### Calculated density and volume per atom of crystals that contain aluminium

Table 1 gives calculated values of density and volume per atom for 9 crystals that contain aluminium. The calculations used vdW-DF-cx and were run in SIESTA. The mean atomic mass is not a calculated result. It follows directly from the chemical formula. Not every crystal considered here is known to be producible. Calculations of this type cannot decide that question, and some of the crystals exist only in theory.

| crystal | structure | mean atomic mass (u) | density (g/cm³) | volume per atom (Å³) |
|---|---|---|---|---|
| Al3PN2 | P3m1 | 23 | 2.88 | 13.5 |
| Sc2Al3InN6 | Cm | 31 | 4.98 | 10.3 |
| Al5InN6 | C2/m | 28 | 5.00 | 9.2 |
| AlIn2N3 | I-4m2 | 50 | 5.93 | 13.9 |
| AlAuBrN | R3m | 79 | 6.59 | 20.0 |
| AlNiCu2 | R-3m | 53 | 7.30 | 12.1 |
| HfAl | WC type | 103 | 8.85 | 19.3 |
| Al3NiRhIr | P3m1 | 72 | 9.20 | 13.1 |
| AlRuBi2O6 | P4/mmm | 64 | 9.21 | 11.6 |

In most cases, a higher density goes with a higher mean atomic mass. A counterexample is found in AlRuBi2O6 and AlAuBrN. With 9.21 g/cm³ against 6.59 g/cm³, AlRuBi2O6 has the higher density. With 64 u against 79 u, its mean atomic mass is still lower than that of AlAuBrN. Density equals mean atomic mass divided by volume per atom. For AlAuBrN the volume per atom is 20.0 Å³, compared with 11.6 Å³ for AlRuBi2O6. This larger volume outweighs the heavier atoms of AlAuBrN. AlAuBrN is therefore the less dense crystal.